For 8 sheets that contain tellurium, the ionisation energy, electron affinity and band gap were calculated with LDA in PySCF and are given in the table. Structures had been relaxed with rev-vdW-DF2 before these calculations.

```
crystal	form	ionisation energy (eV)	electron affinity (eV)	band gap (eV)
Sb4Te3Se3	2 layers	4.93	4.7	0.254
WTe2	3 layers	4.72	3.8	0.928
GeSnBi4Te8	2 layers	5.15	4.6	0.560
PbBi2Te4	parallel, Te over a deeper Te	5.25	4.7	0.561
SnSb2Te4	parallel, Te over Sb	4.98	4.5	0.429
MoTe2	turned 180°, Te over a hollow	5.08	4.0	1.093
GeSnTe2	single layer	4.75	4.0	0.726
GeSnSb4Te8	single layer	4.96	4.4	0.522
```

On the whole, as electron affinity rises, band gap falls, with some departures. Compare PbBi2Te4 with SnSb2Te4: electron affinity 4.7 eV against 4.5 eV, band gap 0.561 eV against 0.429 eV. The electron affinity of PbBi2Te4 is larger, yet its band gap is larger. The 3 crystals that contain antimony have a mean electron affinity of 4.5 eV, the others one of 4.2 eV.